# Density and volume per atom computed for a set of crystals of space group R-3m that contain nitrogen

The values of density and volume per atom shown here for 6 crystals of space group R-3m that contain nitrogen were obtained from calculations with PBE+D3(BJ), run in GPAW. The mean atomic mass in the table comes from the formula of each crystal rather than from the calculations.

| crystal | mean atomic mass (u) | density (g/cm³) | volume per atom (Å³) |
|---|---|---|---|
| Sr2N | 63.1 | 3.656 | 28.6 |
| B4PN3 | 14.5 | 2.206 | 10.9 |
| Zn2N | 48.3 | 6.668 | 12.0 |
| Mo2N | 68.6 | 9.695 | 11.8 |
| Ca2N | 31.4 | 2.262 | 23.0 |
| Ba2N | 96.2 | 4.676 | 34.2 |

The density ranges from 2.206 g/cm³ for B4PN3 to 9.695 g/cm³ for Mo2N. Crystals with a higher mean atomic mass tend to have a higher density as well, though not in every case. The tendency does not hold for Sr2N and Zn2N. Although the mean atomic mass of Sr2N is higher (63.1 u compared with 48.3 u), its density of 3.656 g/cm³ is lower than the 6.668 g/cm³ of Zn2N. It may seem surprising that Sr2N is less dense than Zn2N while having heavier atoms. The explanation is the volume per atom: 28.6 Å³ for Sr2N against 12.0 Å³ for Zn2N, which more than makes up for the extra mass.